# Computed values of formation energy, density and mean nearest-neighbour distance for crystals of four elements

Calculations with PBE in VASP 6.6.1 yield the formation energy, density and mean nearest-neighbour distance of 18 crystals of four elements, which the table collects. Mean atomic masses are given by the formula of each crystal and are not calculated results. Volumes calculated with PBE tend to exceed measured ones a little, so the densities come out slightly low.

```
crystal      structure  mean atomic mass (u)  formation energy (eV/atom)  density (g/cm³)  mean nearest-neighbour distance (Å)
Co3Ni3WMo         P3m1                 79.08                       -0.07             11.2                                 2.51
NiIrSiGe        Pmn2_1                 87.91                       -0.49             10.2                                 2.39
CoNiSiGe        Pmc2_1                 54.59                       -0.39              7.1                                 2.31
Cd2Sn2Te3Se     P4/mmm                115.50                       -0.32              6.5                                 3.04
GaInSbN             Cm                 80.08                        0.38              6.4                                 2.06
LaYNb2O8           I-4                 45.13                       -3.20              5.5                                 1.97
ZnGaInTe4          I-4                108.62                       -0.38              5.4                                 2.71
NaLaZr2O6         Cmmm                 44.03                       -3.17              5.3                                 2.19
TaAl8CuRh2        Cmmm                 55.51                       -0.30              5.1                                 2.59
AlIn3Sb3P         Pmm2                 95.96                       -0.13              5.0                                 2.72
In2CuAgS4          I-4                 66.16                       -0.46              4.7                                 2.41
ScAgPBr            R3m                 65.93                       -0.95              4.5                                 2.62
MgZnCr2O8           P2                 26.81                       -1.73              4.3                                 1.77
Cs2Pb2I3Cl3       Pmmm                116.73                       -1.32              4.3                                 3.21
NaScZr2O6        Fm-3m                 34.64                       -2.69              4.1                                 2.22
AlBSbP             R3m                 47.63                       -0.10              4.0                                 2.16
AlGa2InP4          R3m                 50.64                       -0.40              3.8                                 2.40
SiGeSn2O8           P3                 38.84                       -1.73              3.1                                 1.73
```

In most cases, where the mean atomic mass is higher, the mean nearest-neighbour distance is larger too. Compare GaInSbN and AlGa2InP4: the first has the higher mean atomic mass, 80.08 u against 50.64 u, but its mean nearest-neighbour distance is smaller, 2.06 Å against 2.40 Å. Of the crystals in the table, Cs2Pb2I3Cl3 has the largest mean nearest-neighbour distance, 3.21 Å, and SiGeSn2O8 the smallest mean nearest-neighbour distance, 1.73 Å.